Here we have 12 films that contain titanium, and for each one the surface energy and mean nearest-neighbour distance were calculated with CHGNet 0.3.0, using the chgnet package.

```
crystal         crystal structure    film  surface energy (J/m²)  mean nearest-neighbour distance (Å)
ZrTi2C3(10-10)              P-3m1   5.5 Å                   2.83                                 2.04
Ti2BC(100)                 P2_1/m   8.7 Å                   1.45                                 2.02
TiPt8(001)                 I4/mmm   5.9 Å                   1.32                                 2.74
TiSiGe(010)                  Fdd2   4.3 Å                   0.92                                 2.64
TiCo2Sn(110)              Heusler   6.4 Å                   0.88                                 2.56
TiPdGe(10-10)               P-62m  18.9 Å                   0.86                                 2.57
HfTiO4(100)                    C2   9.7 Å                   0.84                                 1.90
ZrTi4N5(001)                 I4/m   6.5 Å                   0.80                                 2.09
TiGeO4(001)                P2_1/c   9.8 Å                   0.74                                 1.85
TiO2(010)                    Pbca   9.3 Å                   0.72                                 1.85
TiRuO4(010)                  Cmmm   6.7 Å                   0.37                                 1.89
TiVO4(100)                  I-4m2   3.7 Å                   0.36                                 1.85
```

Looking across the table, a larger mean nearest-neighbour distance tends to come with a higher surface energy. An exception is TiPdGe(10-10): its mean nearest-neighbour distance is larger than that of Ti2BC(100) (2.57 Å against 2.02 Å), yet its surface energy is lower (0.86 J/m² against 1.45 J/m²).